Here you find 8 point defects in crystals that contain oxygen with their gap between filled and empty levels and maximum atomic spin moment, each calculated with PBE in SIESTA. All calculations use geometries relaxed beforehand with LDA.

```
crystal    crystal structure                                                                  defect  gap between filled and empty levels (eV)  max. spin moment of an atom (μB)
Ta2O5                   Cmmm                                               N-doped, cell of 28 atoms                                       0.7                              0.66
Na2SO4                  Fddd                                                                   25% V                                       0.1                              0.21
Li2TaNbO6                 R3                                            Nb vacancy, cell of 39 atoms                                       0.0                              0.92
Si2N2O                Cmc2_1                                              Cl-doped, cell of 30 atoms                                       0.5                              0.22
Mg3Zn5O8                Amm2                              Zn vacancy (site 3 of 3), cell of 31 atoms                                       0.0                              0.36
La2Si3O9              P6_3/m                                            La vacancy, cell of 27 atoms                                       0.0                              0.44
MgAl2O4               spinel                                            Al vacancy, cell of 27 atoms                                       0.0                              0.43
HfO2                P4_2/nmc  Hf vacancy, +2.25% biaxial strain in the (001) plane, cell of 23 atoms                                       0.2                              0.59
```

In this table the maximum atomic spin moment does not follow the gap between filled and empty levels in any clear way.